# Mean nearest-neighbour distance, density and formation energy of crystals that contain indium

The table below lists 14 crystals that contain indium with their mean nearest-neighbour distance, density and formation energy. All values were calculated with PBEsol in VASP.

| crystal | mean nearest-neighbour distance (Å) | density (g/cm³) | formation energy (eV/atom) |
|---|---|---|---|
| BaSrIn2As2 (Pm) | 2.895 | 5.5 | -0.70 |
| InTlSeS (R3m) | 2.810 | 7.2 | -0.51 |
| GaIn2Sb2As (C2) | 2.788 | 7.0 | 0.01 |
| LiInTe2 (R3m) | 2.703 | 4.9 | -0.52 |
| Al3GaIn2Sb6 (P3m1) | 2.693 | 5.0 | -0.07 |
| Al2InSb3 (P3m1) | 2.691 | 4.8 | -0.09 |
| La2InRu6Si3 (Pmm2) | 2.566 | 8.6 | -0.43 |
| Ga3In2As5 (Cm) | 2.488 | 5.4 | -0.25 |
| In2CdSiAs4 (I-42m) | 2.470 | 5.4 | -0.14 |
| AlGa2InSbP3 (Pm) | 2.423 | 4.4 | -0.25 |
| InAg2BSe4 (I-4) | 2.276 | 6.0 | -0.21 |
| Ga3In2N5 (R-3m) | 2.184 | 7.9 | 0.00 |
| Al2GaIn3N6 (P31m) | 1.960 | 5.8 | -0.52 |
| GaIn2Cu3O6 (P-3m1) | 1.905 | 6.3 | -1.22 |

BaSrIn2As2 has the largest mean nearest-neighbour distance of all entries (2.895 Å), while GaIn2Cu3O6 has the smallest (1.905 Å). If you sort the crystals by density, the mean nearest-neighbour distance does not rise or fall in any clear pattern.

These calculations say nothing about whether every crystal here can be made, and some are known only on paper.